This screening covered 12 crystals of space group Pmmn. Their densities of states near the Fermi level were computed with r2SCAN in VASP and are collected in the table. The structures were not relaxed with the method used for these calculations. They come from an earlier relaxation with PBE. The mean atomic mass column needs no calculation, since it is fixed by the formula of each crystal.

| crystal | DOS within 0.2 eV of the Fermi level (states/eV per atom) | mean atomic mass (u) |
|---|---|---|
| ZrHfN2 | 0.260 | 74 |
| HfTiC2 | 0.129 | 63 |
| ZrVN2 | 0.487 | 43 |
| Cu3Sn | 0.262 | 77 |
| ZrTiN2 | 0.322 | 42 |
| InSb | 0.585 | 118 |
| TiNi2Ge | 0.484 | 59 |
| AlNi | 0.559 | 43 |
| NbNi2Ge | 0.879 | 71 |
| ZrTiSi2 | 0.394 | 49 |
| AlCu3 | 0.317 | 54 |
| NbNi3 | 0.637 | 67 |

Set against the density of states near the Fermi level, the mean atomic mass of these crystals shows no evident trend. For the other crystals the mean density of states near the Fermi level is 0.345 states/eV per atom, whereas the 4 crystals that contain nickel average 0.640 states/eV per atom. NbNi2Ge has the highest density of states near the Fermi level in the set, at 0.879 states/eV per atom, while the lowest density of states near the Fermi level belongs to HfTiC2, at 0.129 states/eV per atom.